We calculated the Young's modulus, mean nearest-neighbour distance and elastic constant C44 for 9 crystals of space group P3m1 and collected the results in the table below. The method was PBE+D3(BJ), and the program was the unnamed code.

\begin{tabular}{lrrr}
\hline
crystal & Young's modulus (GPa) & mean nearest-neighbour distance (Å) & C44 (GPa) \\
\hline
Cd2BrCl3 & 25 & 2.680 & 5.33 \\
Ga2Tl2Se3S & 38 & 2.573 & 8.53 \\
In2SeS & 40 & 2.597 & 10.53 \\
Ga3InTe4 & 42 & 2.628 & 12.34 \\
Zr4Te3Se3S2 & 42 & 2.703 & 8.09 \\
Ga2TeSe & 45 & 2.511 & 10.82 \\
Ga3InSe4 & 46 & 2.513 & 10.68 \\
Ga3InS4 & 51 & 2.392 & 11.10 \\
ReWSeS3 & 76 & 2.420 & 23.08 \\
\hline
\end{tabular}

The highest elastic constant C44 in the table belonged to ReWSeS3, with 23.08 GPa, and the lowest to Cd2BrCl3, with 5.33 GPa. As a rule, a higher elastic constant C44 went along with a higher Young's modulus in this table. The rule was a tendency, and it had exceptions. The trend breaks for Ga3InTe4 and Ga3InSe4. Although the elastic constant C44 of Ga3InTe4 is higher (12.34 GPa, compared with 10.68 GPa for Ga3InSe4), the Young's modulus of Ga3InTe4 is lower (42 GPa, compared with 46 GPa). We then looked at a series in which one element moved down its group while the rest stayed the same: Ga3InS4 11.10 GPa, Ga3InSe4 10.68 GPa, Ga3InTe4 12.34 GPa. Here the elastic constant C44 went up at some steps and down at others.